So far, 11 crystals of three elements have been calculated with mBJ in VASP 6.6.1, and their band gaps are listed in the table. These results rest on structures relaxed earlier with LDA. Unlike the other columns, the mean atomic mass comes from the formula and not from the calculations.

| crystal | structure | mean atomic mass (u) | band gap (eV) |
|---|---|---|---|
| CdHg2Te3 | C222 | 149.4 | 0.630 |
| In3BN4 | Cm | 51.4 | 0.887 |
| ScIn3N4 | Cm | 55.7 | 1.885 |
| LiAgS | Cmcm | 49.0 | 2.131 |
| Cd8Se3S5 | Pm | 81.0 | 2.335 |
| Hf2GeN4 | P2_1/m | 69.4 | 2.715 |
| Ge2SiN4 | Pm | 32.8 | 4.297 |
| Al5InN6 | P-3m1 | 27.8 | 4.402 |
| RbScO2 | R-3m | 40.6 | 4.806 |
| LiNO3 | R-3c | 13.8 | 5.167 |
| RbMgF3 | cubic perovskite | 33.4 | 10.938 |

As a rule, a larger band gap goes along with a lower mean atomic mass in this table. The trend does not hold for Cd8Se3S5 and In3BN4. Although Cd8Se3S5 has the larger band gap (2.335 eV against 0.887 eV), its mean atomic mass is higher: 81.0 u against 51.4 u. At 10.938 eV, the band gap of RbMgF3 is the largest in the set, while CdHg2Te3 comes lowest with 0.630 eV.